### Density, band gap, lattice parameter c and volume per atom of crystals of space group R3m

The table lists 6 crystals of space group R3m with their density, band gap, lattice parameter c and volume per atom. Every value comes from my PBEsol+U calculations in the unnamed code.

```
crystal   density (g/cm³)  band gap (eV)    c (Å)  volume per atom (Å³)
AlInCdO4            6.178            1.0  26.9310                 12.22
ZnAlInO4            5.728            2.1  25.6345                 11.23
MgAlInO4            4.876            2.6  25.1646                 11.19
ZnCdTe2             5.789            0.7  21.8696                 31.05
ZnCdSe2             5.525            0.7  20.4401                 25.23
CdZnS2              4.575            1.3  19.5434                 21.95
```

The spread in lattice parameter c is set by AlInCdO4, at 26.9310 Å, and CdZnS2, at 19.5434 Å. I see a general trend: a higher density usually comes with a larger lattice parameter c. I'd point out ZnCdTe2 and ZnAlInO4 as a counterexample. ZnCdTe2 has a density of 5.789 g/cm³ and ZnAlInO4 one of 5.728 g/cm³, while their lattice parameters c are 21.8696 Å and 25.6345 Å, so the lattice parameter c of ZnCdTe2 is smaller.